Calculated elastic constant C13 and band gap for crystals that contain scandium

Here are 8 crystals that contain scandium with their elastic constant C13 and band gap. The values come from PBEsol calculations run in the unnamed code.

| crystal | C13 (GPa) | band gap (eV) |
|---|---|---|
| LaScSn (I4/mmm) | 37.1 | 0.000 |
| ScFeBi2O6 (R3) | 58.0 | 0.874 |
| Sc2O3 (R-3) | 74.4 | 4.142 |
| ScGa3O6 (R-3) | 87.2 | 3.461 |
| YSc3InN5 (R3m) | 98.5 | 0.427 |
| MgSc2HfO6 (R3) | 102.9 | 4.577 |
| Sc4GaN5 (I4/m) | 121.5 | 0.505 |
| ScTaC2 (R-3m) | 133.1 | 0.000 |

There is no clear trend linking elastic constant C13 to band gap among these crystals.

These results don't show whether each crystal can be made. Some have only been described on paper.